### Net spin moment per atom and degree of spin polarisation near the Fermi level across crystals of two elements

The table below has 13 crystals of two elements in it. The columns are net spin moment per atom and degree of spin polarisation near the Fermi level. None of it is measured. It all comes from WC runs in Quantum ESPRESSO. One thing to know: the crystal structures came from an earlier relaxation with PBEsol.

| crystal | net moment per atom (μB) | degree of spin polarisation (%) |
|---|---|---|
| CoNi3 (P6_3/mmc) | 0.96 | 79.54 |
| CrSb (NiAs type) | 1.33 | 24.40 |
| MnN (wurtzite) | 0.62 | 42.20 |
| Fe3Au (Cu3Au type) | 1.96 | 69.09 |
| CrGe (P2_13) | 0.37 | 29.82 |
| CoCu3 (R-3m) | 0.40 | 53.07 |
| CoAg2 (fluorite) | 0.59 | 84.95 |
| MnP (Pnma) | 0.64 | 31.86 |
| CoAg2 (I4/mmm) | 0.58 | 75.29 |
| CoNi3 (C2/m) | 0.90 | 73.73 |
| TiN (WC type) | 0.20 | 27.78 |
| Fe3Pt (Cu3Au type) | 2.10 | 49.91 |
| VO2 (rutile) | 0.33 | 85.42 |

Sort by the net spin moment per atom and look at the degree of spin polarisation near the Fermi level. It jumps around. No clear relation. Average the degree of spin polarisation near the Fermi level over the 5 crystals that contain cobalt. You get 73.32 %. Over the rest, 45.06 %. For the degree of spin polarisation near the Fermi level, the two ends are VO2 at 85.42 % and CrSb at 24.40 %.